### Poisson's ratio, estimated Vickers hardness, elastic constant C33 and volume per atom of crystals of space group R3m

Calculations with PET-MAD-S 1.6 in UPET gave the Poisson's ratio, estimated Vickers hardness, elastic constant C33 and volume per atom listed here for 12 crystals of space group R3m.

| crystal | Poisson's ratio | estimated Vickers hardness (GPa) | C33 (GPa) | volume per atom (Å³) |
|---|---|---|---|---|
| In5As2P3 | 0.3055 | 4.13 | 112.6 | 26.772 |
| AlGa4N5 | 0.2517 | 17.34 | 416.2 | 11.187 |
| Si6SnC7 | 0.1900 | 23.20 | 484.9 | 11.160 |
| Ga3In2N5 | 0.2947 | 11.72 | 351.1 | 13.024 |
| Si4GeC5 | 0.1701 | 25.86 | 499.7 | 10.663 |
| Ge9Sn | 0.2608 | 4.89 | 114.5 | 24.237 |
| Al7Sb5As2 | 0.2657 | 4.58 | 112.3 | 27.599 |
| AlB3As2P2 | 0.2088 | 12.65 | 292.0 | 14.539 |
| Si9C | 0.2465 | 9.14 | 228.5 | 18.131 |
| Al2GaIn2N5 | 0.2911 | 12.63 | 374.8 | 12.623 |
| AlGa4As5 | 0.2404 | 6.10 | 133.9 | 22.837 |
| Al4Sb3As | 0.2679 | 4.51 | 111.7 | 27.847 |

Sorted by volume per atom, the crystals stand in exactly the reverse order to that by elastic constant C33.